For 14 crystals that contain germanium, the table gives volume per atom and density. The values come from PBE calculations run in the unnamed plane-wave code. The column of mean atomic mass is taken from the formulas alone.

```
crystal       structure  mean atomic mass (u)  volume per atom (Å³)  density (g/cm³)
Si5Ge            P4/mmm                  35.5                  26.1              2.3
Si2Ge             P-4n2                  42.9                  18.4              3.9
Ti4Ge             P-3m1                  52.8                  17.2              5.1
Ge2Cl      antifluorite                  60.2                  24.1              4.1
FeGe              P2_13                  64.2                  12.7              8.4
NiGe               Cmmm                  65.7                  13.2              8.3
CoGe               C2/m                  65.8                  13.4              8.2
SiGeTe2S2        I4/mmm                  70.0                  23.2              5.0
PtSi3Ge2           Cmmm                  70.8                  20.4              5.8
Ge2Br3            P-3m1                  77.0                  32.4              3.9
Ge2BiO2            P6mm                  77.2                  17.2              7.5
Ge2Sb2Se           Amm2                  93.6                  34.5              4.5
WMoGe4           Pmc2_1                  95.1                  16.1              9.8
TaRuGe3          P4/mmm                 100.0                  18.6              8.9
```

On the whole, density runs against volume per atom: where the volume per atom is larger, the density tends to be lower. The trend does not hold for SiGeTe2S2 and Si2Ge. Although the volume per atom of SiGeTe2S2 is larger (23.2 Å³ versus 18.4 Å³), its density is higher (5.0 g/cm³ versus 3.9 g/cm³). The higher density of SiGeTe2S2 comes entirely from its heavier atoms. Their mean mass is 70.0 u, compared with 42.9 u for Si2Ge, and this outweighs the larger volume per atom of SiGeTe2S2.